**Minimum direct gap, ionisation energy and electron affinity of films with (010) faces that contain sulfur**

The table below gathers 13 films with (010) faces that contain sulfur and gives their minimum direct gap, ionisation energy and electron affinity, all calculated with HSE06@PBE in GPAW. Before these calculations, the crystal structures had been relaxed with a different method, PBEsol.

```
crystal,crystal structure,film,minimum direct gap (eV),ionisation energy (eV),electron affinity (eV)
PbSO3(010),P2_1/m,8.0 Å,3.76,6.81,3.09
ZrHfS4(010),P2_1/c,6.3 Å,3.28,7.35,4.08
Sn2S3(010),Pnma,5.7 Å,2.43,6.41,4.01
NaBiS2(010),Fdd2,5.8 Å,1.54,5.25,3.71
Zn2CdHgS4(010),Cm,3.9 Å,3.45,6.90,3.45
AgBi2S3Br(010),P2_1/m,8.0 Å,1.78,5.87,4.10
Li2LuBiS4(010),C2/m,9.6 Å,2.13,5.45,3.56
Sn2TeS(010),Cm,4.3 Å,1.82,5.09,3.50
Al3GaS6(010),Cm,3.6 Å,2.71,6.30,3.60
CaZrS3(010),Pnma,7.4 Å,2.37,5.95,3.57
Ge3TeSeS(010),Cm,7.9 Å,1.25,5.08,3.83
GaInS3(010),Cc,13.3 Å,2.58,6.66,4.09
Ge3Sn2Te3S2(010),Cm,6.2 Å,0.72,4.57,3.98
```

Ge3Sn2Te3S2(010) has the smallest minimum direct gap in the table (0.72 eV), and PbSO3(010) the largest (3.76 eV). Broadly speaking, a larger minimum direct gap goes hand in hand with a higher ionisation energy in this table.

Not every crystal follows suit. Although PbSO3(010) exceeds ZrHfS4(010) in minimum direct gap, with 3.76 eV against 3.28 eV, its ionisation energy of 6.81 eV is lower than that of ZrHfS4(010), which is 7.35 eV. Among the 3 entries that contain tellurium, the mean minimum direct gap is 1.26 eV, while for the others it is 2.60 eV.